**Calculated densities of states near the Fermi level for crystals of three elements**

For 13 crystals of three elements we calculated the densities of states near the Fermi level with optB86b-vdW in VASP 6.6.1, and the table collects the results. One thing to keep in mind is that the structures were relaxed with PBE before these calculations were done. Unlike the other columns, the mean atomic mass is fixed by the formula alone.

```
crystal,structure,DOS within 0.2 eV of the Fermi level (states/eV per atom),mean atomic mass (u)
SiGe2Sn,P3m1,0.08,73.0
Ta2AsP,Imm2,0.14,116.9
SrCuO2,Cmcm,0.18,45.8
Al6CuRu2,C2/m,0.22,47.5
CoPd2Si6,Immm,0.24,48.9
Pd2SiGe,Pmc2_1,0.25,78.4
Ga2Ni3Sn2,C2/m,0.34,79.0
Ta2NbSi6,C222,0.37,69.3
Ta2VSi6,C222,0.42,64.6
Pd8PI,P-4,0.48,100.9
NbWSi4,Amm2,0.60,64.8
TaVW2,P2/m,0.82,149.9
Co4SiGe,P-6m2,1.02,56.1
```

Of all the crystals here, Co4SiGe has the highest density of states near the Fermi level, at 1.02 states/eV per atom, and SiGe2Sn has the lowest, at 0.08 states/eV per atom. If you look for a relation between the mean atomic mass and the density of states near the Fermi level here, you won't find a clear one.